The table below gives maximum atomic spin moment and gap between filled and empty levels for 6 point defects in crystals that contain silicon, calculated with PW91 using GPAW. The structures used here are not relaxed with the same method. They were relaxed earlier with PBEsol.

| crystal | crystal structure | defect | max. spin moment of an atom (μB) | gap between filled and empty levels (eV) |
|---|---|---|---|---|
| SiGeSn2O8 | Cmm2 | Sn vacancy (site 2 of 2), cell of 23 atoms | 0.380 | 0.000 |
| Si3N4 | I-43d | N vacancy, cell of 27 atoms | 0.101 | 0.000 |
| SiO2 | P3_221 | 16.7% B | 0.164 | 0.046 |
| Si2GeN4 | Pm | C-doped, cell of 28 atoms | 0.241 | 0.488 |
| Si2SnO6 | C2 | Sn vacancy, cell of 35 atoms | 0.483 | 0.506 |
| Si3GeO8 | C2 | Si vacancy (site 1 of 2), cell of 23 atoms | 0.587 | 1.089 |

As a rule, the gap between filled and empty levels is larger where the maximum atomic spin moment is larger. This is a tendency, not a strict law. The Sn vacancy in SiGeSn2O8 and SiO2 with 16.7% B are an example where the tendency fails: the maximum atomic spin moment of the Sn vacancy in SiGeSn2O8 is larger (0.380 μB against 0.164 μB), and still its gap between filled and empty levels, 0.000 eV, is smaller than the 0.046 eV found for SiO2 with 16.7% B. The largest maximum atomic spin moment here is that of the Si vacancy in Si3GeO8, 0.587 μB, and the smallest is that of the N vacancy in Si3N4, 0.101 μB.